### Values of density, transverse speed of sound and longitudinal speed of sound calculated for crystals that contain sulfur

Calculations with PBEsol, carried out in VASP, provided the density, transverse speed of sound and longitudinal speed of sound of the 17 crystals that contain sulfur given in the table.

```
crystal     structure  density (g/cm³)  transverse speed of sound (km/s)  longitudinal speed of sound (km/s)
Hg2SeS          P-4m2            7.808                             1.363                                3.09
ZnCd2SeS2        P3m1            5.003                             2.006                                4.23
PtSnS4           P2/m            6.161                             2.010                                4.52
Na2In2Se3S         Cm            4.911                             2.313                                4.01
NbCu3SeS3         R3m            4.666                             2.425                                4.16
GaCuSeS            Cc            5.115                             2.578                                4.92
Sn4S7O            R3m            4.502                             2.579                                4.39
Ga2Cu2TeS3         C2            5.041                             2.582                                4.91
HfS2           Pca2_1            7.054                             2.592                                4.83
BaNa2S2         P-3m1            3.118                             2.610                                4.57
Ga2S3            R-3c            4.358                             2.687                                5.59
ScInS2           R-3m            4.301                             2.708                                4.74
LiSbS2           R-3m            4.053                             2.733                                4.72
BaCa3S4         Pm-3m            3.172                             3.316                                5.68
ZrHfSi2S2        Imma            6.589                             3.771                                6.37
NbS            I4_1md            6.857                             3.917                                7.05
FeAsS          P2_1/c            6.492                             4.479                                7.22
```

Of the crystals listed, FeAsS has the highest transverse speed of sound (4.479 km/s) and Hg2SeS the lowest transverse speed of sound (1.363 km/s). The longitudinal speeds of sound and transverse speeds of sound in the table are broadly correlated: crystals with a higher longitudinal speed of sound mostly show a higher transverse speed of sound. Counter to this tendency, the transverse speed of sound of GaCuSeS (2.578 km/s) is lower than that of BaNa2S2 (2.610 km/s), even though the longitudinal speed of sound of GaCuSeS is higher (4.92 km/s vs 4.57 km/s). Ga2Cu2TeS3 and LiSbS2 constitute a further exception. The longitudinal speed of sound of Ga2Cu2TeS3 (4.91 km/s) is higher than that of LiSbS2 (4.72 km/s), but its transverse speed of sound (2.582 km/s) is lower than that of LiSbS2 (2.733 km/s). The mean transverse speed of sound amounts to 2.137 km/s for the 5 crystals that contain selenium and to 2.999 km/s for all other crystals in the table.

It should be kept in mind that these calculations give no indication of whether all of the crystals can be prepared. Some of them exist only on paper.